# Computed net spin moment per atom and volume per atom of crystals that contain cadmium

The following table gives the net spin moment per atom and volume per atom for 9 crystals that contain cadmium. These values come from PBE calculations carried out in VASP. Unlike the other columns, the mean atomic mass is derived from the formula rather than calculated. Calculations of this kind do not show whether all of these crystals can be made, and some exist only on paper.

```
crystal,net moment per atom (μB),mean atomic mass (u),volume per atom (Å³)
EuCd2SbAs (P-3m1),1.4,115,27.9
CdFeTe2 (P-4m2),0.0,106,31.4
Cd4Ni2Te3Se3 (Pm),0.2,99,28.8
Cd4Ni3Sn3 (Im-3m),0.0,98,19.7
MnCdSe2 (R-3m),0.0,81,21.8
VCdNi (Amm2),0.0,74,16.2
CdFe4PbB4 (Cmmm),0.4,59,11.2
MgCd2Cu3O6 (P3m1),0.0,45,13.1
MgCdCo4O6 (Cm),1.0,39,12.7
```

CdFeTe2 has the largest volume per atom in the table, and CdFe4PbB4 has the smallest volume per atom. The volume per atom mostly increases together with the mean atomic mass. Compared with CdFeTe2, EuCd2SbAs has a higher mean atomic mass (115 u against 106 u) but a smaller volume per atom (27.9 Å³ against 31.4 Å³), contrary to the trend. Although their mean atomic mass is almost equal, at 99 u for Cd4Ni2Te3Se3 and 98 u for Cd4Ni3Sn3, the two differ clearly in volume per atom: 28.8 Å³ against 19.7 Å³.